Here we look at 8 crystals that contain carbon. Their mean nearest-neighbour distance, density and formation energy were calculated with rMS-RPBEl in VASP and are given in the table. The mean atomic mass simply follows from each formula and does not come from the calculations.

```
crystal  structure  mean nearest-neighbour distance (Å)  mean atomic mass (u)  density (g/cm³)  formation energy (eV/atom)
Ta2C         Fd-3m                                 2.18                 124.6             15.0                      -0.458
Ti2TaC3       Immm                                 2.18                  52.1              8.2                      -0.868
HfTi2C3       Immm                                 2.20                  51.7              7.8                      -0.903
Zr2C         Fd-3m                                 2.30                  64.8              6.2                      -0.728
ZrTi2C3       Immm                                 2.20                  37.2              5.5                      -0.856
Ti2VC3        Immm                                 2.13                  30.5              5.2                      -0.772
Ti2C         Fd-3m                                 2.11                  35.9              4.4                      -0.696
Sc2C         Fd-3m                                 2.31                  34.0              3.1                      -0.519
```

Of the crystals in the table, Sc2C has the largest mean nearest-neighbour distance, at 2.31 Å, and Ti2C has the smallest mean nearest-neighbour distance, at 2.11 Å. We see no clear link between the mean nearest-neighbour distance and the mean atomic mass among these crystals.